### Record of electron affinity, ionisation energy and band gap for films with (110) faces

Below: electron affinity, ionisation energy and band gap for 8 films with (110) faces, as calculated with PBEsol in GPAW with local orbitals. The crystal structures had been relaxed with r2SCAN before these calculations.

```
crystal,crystal structure,film,electron affinity (eV),ionisation energy (eV),band gap (eV)
BAs(110),zinc blende,15.2 Å,4.71,5.002,0.3
SnPbTe2(110),P4/mmm,9.5 Å,3.77,4.168,0.4
CdGeP2(110),I-42d,4.0 Å,4.37,5.562,1.2
SiGe(110),zinc blende,"7.8 Å, H-capped",3.20,4.436,1.2
MgGeP2(110),I-42d,4.1 Å,4.30,5.686,1.4
SiO2(110),C222_1,13.1 Å,4.33,6.503,2.2
Ba2YNbO6(110),Fm-3m,12.0 Å,2.71,5.265,2.6
Ta2O5(110),C2/c,9.1 Å,3.82,6.710,2.9
```

The highest ionisation energy in the table was found for Ta2O5(110), at 6.710 eV. The lowest ionisation energy was that of SnPbTe2(110), at 4.168 eV. Crystals with a larger band gap mostly had a higher ionisation energy as well. One case ran the other way: Ba2YNbO6(110), with the larger band gap (2.6 eV against 1.4 eV for MgGeP2(110)), had an ionisation energy of 5.265 eV, lower than the 5.686 eV of MgGeP2(110). For the 3 crystals that contain oxygen, the mean ionisation energy came to 6.159 eV. For the remaining crystals it came to 4.971 eV.